# Calculated maximum atomic spin moment and density of states near the Fermi level for films that contain iron

Here are 12 films that contain iron together with their maximum atomic spin moment and density of states near the Fermi level. These values are calculated, not measured: the method is WC, and the program is GPAW 26.7.0. Keep in mind that the geometries come from an earlier relaxation with PBEsol.

| crystal | crystal structure | film | max. spin moment of an atom (μB) | DOS within 0.2 eV of the Fermi level (states/eV per atom) |
|---|---|---|---|---|
| FeB4(010) | Pnnm | 7.9 Å | 0.473 | 0.33 |
| FeB(001) | Pnma | 5.9 Å | 1.858 | 0.60 |
| Fe2Si(001) | I4/mmm | 8.8 Å | 2.125 | 1.01 |
| Fe2As(100) | P4/nmm | 5.4 Å | 2.374 | 1.01 |
| FeCo2Pt(110) | – | 8 Å, Pt at the surface | 2.645 | 1.10 |
| Fe3Pt(111) | Cu3Au type | 4.2 Å | 2.709 | 1.27 |
| FeCo2Ru(110) | – | 8 Å, Ru at the surface | 2.709 | 1.04 |
| FeCo(100) | Cmmm | 4.2 Å | 2.827 | 1.32 |
| FeRu2Sn(110) | Heusler | 8.7 Å | 2.857 | 1.04 |
| TiFeRu2(110) | – | 9 Å, Fe at the surface | 2.894 | 0.80 |
| MnFeCo2(110) | – | 8 Å, Mn at the surface | 3.171 | 0.81 |
| Fe2O3(0001) | R-3c | 6.6 Å | 3.340 | 0.81 |

The density of states near the Fermi level ranges from 0.33 states/eV per atom for FeB4(010) up to 1.32 states/eV per atom for FeCo(100). There is no obvious tendency linking density of states near the Fermi level and maximum atomic spin moment among these crystals.